## Table of Debye temperature and bulk modulus for crystals of space group Pm-3m

The table lists Debye temperature and bulk modulus for 13 crystals of space group Pm-3m, all calculated with PBEsol in VASP.

| crystal | elastic Debye temperature (K) | bulk modulus (GPa) |
|---|---|---|
| Ge3PbSe4 | 289.18 | 66 |
| HfV3C4 | 772.34 | 294 |
| Pb4Te3Se | 188.76 | 47 |
| Ca3AsI3 | 229.31 | 33 |
| Hf3VC4 | 594.20 | 261 |
| Sc3TlN | 457.05 | 116 |
| Y3CdN | 381.28 | 88 |
| Li4H3Cl | 730.67 | 35 |
| Na4HI3 | 182.78 | 17 |
| Ca3SnTe4 | 230.85 | 41 |
| Na4I3Cl | 179.17 | 18 |
| Sc3MnS4 | 483.92 | 103 |
| YRh3C | 417.40 | 222 |

The highest bulk modulus was found for HfV3C4, at 294 GPa. The lowest bulk modulus was that of Na4HI3, at 17 GPa. Where the Debye temperature was higher, the bulk modulus was mostly higher too. Against this tendency, Li4H3Cl had a higher Debye temperature than Y3CdN (730.67 K and 381.28 K) but a lower bulk modulus (35 GPa and 88 GPa). Crystals that contain carbon, 3 in all, averaged 259 GPa in bulk modulus, against 56 GPa for the remaining ones.